## Calculated transverse speed of sound, longitudinal speed of sound, volume per atom and Poisson's ratio of crystals of space group Fm-3m

The table lists 11 crystals of space group Fm-3m with their transverse speed of sound, longitudinal speed of sound, volume per atom and Poisson's ratio. We calculate all values with SevenNet-l3i5 in SevenNet.

| crystal | transverse speed of sound (km/s) | longitudinal speed of sound (km/s) | volume per atom (Å³) | Poisson's ratio |
|---|---|---|---|---|
| Y6AlGaC2 | 3.1 | 5.5 | 23.3 | 0.272 |
| Ba2ScZrO6 | 3.4 | 6.3 | 15.2 | 0.291 |
| Ba2ScHfO6 | 3.2 | 5.9 | 14.9 | 0.287 |
| MnFePd6 | 2.5 | 5.0 | 14.8 | 0.325 |
| Ba2ScTiO6 | 3.6 | 6.6 | 14.0 | 0.285 |
| Sr2TiPbO6 | 3.2 | 6.0 | 13.9 | 0.306 |
| SrTa2PbO6 | 2.7 | 5.4 | 13.6 | 0.336 |
| Sr2ZrTiO6 | 4.1 | 7.4 | 13.5 | 0.272 |
| Fe3W | 2.5 | 5.4 | 12.6 | 0.366 |
| La2TiZnO6 | 2.9 | 6.1 | 12.4 | 0.357 |
| Ca2NbAlO6 | 4.7 | 8.4 | 11.7 | 0.278 |

Crystals with a higher Poisson's ratio mostly have a lower transverse speed of sound. Y6AlGaC2 has a Poisson's ratio of 0.272 and a transverse speed of sound of 3.1 km/s. Ba2ScZrO6 has a higher Poisson's ratio, 0.291. Its transverse speed of sound, 3.4 km/s, is nonetheless higher. This pair goes against the trend. Another exception comes from La2TiZnO6 and MnFePd6. The Poisson's ratio of La2TiZnO6 is 0.357, and that of MnFePd6 is 0.325. So La2TiZnO6 has the higher Poisson's ratio. Still, its transverse speed of sound of 2.9 km/s is higher than the 2.5 km/s of MnFePd6. The series Ba2ScTiO6 0.285, Ba2ScZrO6 0.291, Ba2ScHfO6 0.287 changes one element down a group. The Poisson's ratio rises at some steps and falls at others.